Crystals that contain silicon: calculated formation energy, density and mean nearest-neighbour distance

We calculated the formation energy, density and mean nearest-neighbour distance for 12 crystals that contain silicon and collected the results in the table below. The method was PBEsol, and the program was GPAW. Note for beginners: the mean atomic mass was obtained from the chemical formula alone, not from the calculations.

| crystal | structure | formation energy (eV/atom) | density (g/cm³) | mean nearest-neighbour distance (Å) | mean atomic mass (u) |
|---|---|---|---|---|---|
| Si3GeO8 | P3 | -2.461 | 2.4 | 1.64 | 23.7 |
| Si2C | Cm | 0.245 | 2.9 | 1.91 | 22.7 |
| SiGe3 | P-3m1 | 0.019 | 4.6 | 2.41 | 61.5 |
| Si3GeO8 | Immm | -2.466 | 4.7 | 1.79 | 23.7 |
| Si3Ge2SnC2 | Cmm2 | 0.352 | 4.8 | 2.08 | 46.5 |
| LuScSi2O7 | C2 | -3.215 | 4.9 | 1.73 | 35.3 |
| TiSiGe | Fdd2 | -0.572 | 5.6 | 2.57 | 49.5 |
| YCu2SiGe | I4mm | -0.613 | 6.6 | 2.50 | 63.3 |
| Nb4SiC3 | P6_3/mmc | -0.655 | 7.4 | 2.25 | 54.5 |
| SrHfRu6Si4 | P6/mmm | -0.426 | 8.7 | 2.52 | 82.1 |
| ZrPtSi | P4_222 | -0.544 | 9.1 | 2.62 | 104.8 |
| ZrHf3Si3Ge | Pm | -0.879 | 9.5 | 2.58 | 97.9 |

Of all the crystals, ZrPtSi had the largest mean nearest-neighbour distance (2.62 Å), while Si3GeO8 (P3) had the smallest (1.64 Å). Next we compared the mean atomic mass with the mean nearest-neighbour distance. Crystals with a higher mean atomic mass mostly had a larger mean nearest-neighbour distance as well, though not in every case. Not all crystals followed this. Compared with TiSiGe, SiGe3 had a higher mean atomic mass, 61.5 u against 49.5 u, and still a smaller mean nearest-neighbour distance, 2.41 Å against 2.57 Å. LuScSi2O7 was also an exception: its mean atomic mass was higher than that of Si2C (35.3 u against 22.7 u), yet its mean nearest-neighbour distance was smaller (1.73 Å against 1.91 Å).